The table lists mean nearest-neighbour distance and heat capacity at 300 K for 13 crystals of space group Immm, calculated with PET-OMAD-S in UPET.

```json
[
  {"crystal": "Rb6Te2Se", "mean nearest-neighbour distance (Å)": 3.5121, "isobaric heat capacity at 300 K (J/(K·mol of atoms))": 25.7},
  {"crystal": "TaPd2", "mean nearest-neighbour distance (Å)": 2.7612, "isobaric heat capacity at 300 K (J/(K·mol of atoms))": 24.4},
  {"crystal": "NbPd2", "mean nearest-neighbour distance (Å)": 2.7743, "isobaric heat capacity at 300 K (J/(K·mol of atoms))": 24.3},
  {"crystal": "Ca2MgPd2", "mean nearest-neighbour distance (Å)": 2.8125, "isobaric heat capacity at 300 K (J/(K·mol of atoms))": 24.2},
  {"crystal": "VPd2", "mean nearest-neighbour distance (Å)": 2.6621, "isobaric heat capacity at 300 K (J/(K·mol of atoms))": 23.9},
  {"crystal": "Sr2CuO3", "mean nearest-neighbour distance (Å)": 2.1183, "isobaric heat capacity at 300 K (J/(K·mol of atoms))": 22.0},
  {"crystal": "NiW2B2", "mean nearest-neighbour distance (Å)": 2.0837, "isobaric heat capacity at 300 K (J/(K·mol of atoms))": 19.8},
  {"crystal": "ZrHf2C3", "mean nearest-neighbour distance (Å)": 2.3071, "isobaric heat capacity at 300 K (J/(K·mol of atoms))": 19.3},
  {"crystal": "WGe3O8", "mean nearest-neighbour distance (Å)": 1.9261, "isobaric heat capacity at 300 K (J/(K·mol of atoms))": 19.0},
  {"crystal": "Hf3SiO8", "mean nearest-neighbour distance (Å)": 1.9091, "isobaric heat capacity at 300 K (J/(K·mol of atoms))": 18.6},
  {"crystal": "ZrTa2C3", "mean nearest-neighbour distance (Å)": 2.2294, "isobaric heat capacity at 300 K (J/(K·mol of atoms))": 18.5},
  {"crystal": "ZrTi2C3", "mean nearest-neighbour distance (Å)": 2.1753, "isobaric heat capacity at 300 K (J/(K·mol of atoms))": 18.2},
  {"crystal": "Si3GeO8", "mean nearest-neighbour distance (Å)": 1.7792, "isobaric heat capacity at 300 K (J/(K·mol of atoms))": 15.1}
]
```

Of all the entries, Rb6Te2Se reaches the highest heat capacity at 300 K and Si3GeO8 the lowest, with 25.7 J/(K·mol of atoms) and 15.1 J/(K·mol of atoms) respectively. On the whole, mean nearest-neighbour distance and heat capacity at 300 K rise together in this table: where the mean nearest-neighbour distance is larger, the heat capacity at 300 K is mostly higher too. A departure from this pattern is seen for ZrTa2C3 and NiW2B2. Their mean nearest-neighbour distances are 2.2294 Å and 2.0837 Å, so ZrTa2C3 has the larger mean nearest-neighbour distance, but the heat capacities at 300 K are 18.5 J/(K·mol of atoms) and 19.8 J/(K·mol of atoms), so the heat capacity at 300 K of ZrTa2C3 is lower. Averaged over the 4 crystals that contain palladium, the heat capacity at 300 K is 24.2 J/(K·mol of atoms), while the remaining crystals average 19.6 J/(K·mol of atoms).